We calculated the surface energy and mean nearest-neighbour distance of 9 films that contain silicon with PET-OMat-S, using UPET, and the results are given below.

\begin{tabular}{lrrrr}
\hline
crystal & crystal structure & film & surface energy (J/m²) & mean nearest-neighbour distance (Å) \\
\hline
TaMnSi4(100) & C2/m & 11.7 Å & 1.4 & 2.4764 \\
ZrTiSi2(010) & Pmn2\_1 & 13.5 Å & 2.2 & 2.5332 \\
HfCoSi(110) & half-Heusler & 6.1 Å & 1.7 & 2.3703 \\
Pt2Si3(0001) & P6\_3/mmc & 6.0 Å & 1.0 & 2.4285 \\
HfTiSi2Ge2(110) & F222 & 8.6 Å & 1.7 & 2.5883 \\
RuSi(110) & CsCl type & 6.2 Å & 1.6 & 2.5061 \\
Si3Sn2C(010) & Imm2 & 11.8 Å & 1.0 & 2.2530 \\
CoSi2(110) & P4/mmm & 7.6 Å & 1.0 & 2.2886 \\
ZrVSi2(100) & Pmn2\_1 & 5.5 Å & 1.7 & 2.4854 \\
\hline
\end{tabular}

As a tendency, crystals with a higher surface energy also showed a larger mean nearest-neighbour distance. A counterexample was HfCoSi(110) compared with TaMnSi4(100). Its surface energy of 1.7 J/m² exceeded the 1.4 J/m² of TaMnSi4(100), but its mean nearest-neighbour distance of 2.3703 Å was smaller than the 2.4764 Å of TaMnSi4(100). For mean nearest-neighbour distance, the extremes were HfTiSi2Ge2(110) at 2.5883 Å and Si3Sn2C(010) at 2.2530 Å.